Calculated maximum atomic spin moment, gap between filled and empty levels and distance to the site's neighbours of point defects in crystals that contain gallium

For 6 point defects in crystals that contain gallium, the maximum atomic spin moment, gap between filled and empty levels and distance to the site's neighbours given in the table were obtained from PBEsol calculations performed with GPAW.

```json
[
  {"crystal": "Al2GaInSe6", "crystal structure": "P1", "defect": "16.7% Ti", "max. spin moment of an atom (μB)": 0.6, "gap between filled and empty levels (eV)": 0.088, "mean distance to neighbours (Å)": 2.45},
  {"crystal": "GaF3", "crystal structure": "R-3c", "defect": "4.17% S", "max. spin moment of an atom (μB)": 0.5, "gap between filled and empty levels (eV)": 1.306, "mean distance to neighbours (Å)": 2.27},
  {"crystal": "LiGaSe2", "crystal structure": "Pna2_1", "defect": "Br-doped, cell of 32 atoms", "max. spin moment of an atom (μB)": 0.2, "gap between filled and empty levels (eV)": 0.016, "mean distance to neighbours (Å)": 2.65},
  {"crystal": "GaS", "crystal structure": "–", "defect": "As-doped, sheet, cell of 36 atoms", "max. spin moment of an atom (μB)": 0.2, "gap between filled and empty levels (eV)": 0.164, "mean distance to neighbours (Å)": 2.40},
  {"crystal": "Ga2TeS2", "crystal structure": "I4_1md", "defect": "Zn-doped, cell of 30 atoms", "max. spin moment of an atom (μB)": 0.2, "gap between filled and empty levels (eV)": 0.000, "mean distance to neighbours (Å)": 2.41},
  {"crystal": "AlGaCl6", "crystal structure": "–", "defect": "Hg-doped, sheet, cell of 32 atoms", "max. spin moment of an atom (μB)": 0.1, "gap between filled and empty levels (eV)": 0.000, "mean distance to neighbours (Å)": 2.59}
]
```

A smaller distance to the site's neighbours is mostly found in crystals whose gap between filled and empty levels is larger. This trend does not hold for every pair, however. Of Br-doped LiGaSe2 and Zn-doped Ga2TeS2, Br-doped LiGaSe2 has the larger gap between filled and empty levels (0.016 eV against 0.000 eV), yet its distance to the site's neighbours (2.65 Å) is larger than that of Zn-doped Ga2TeS2 (2.41 Å).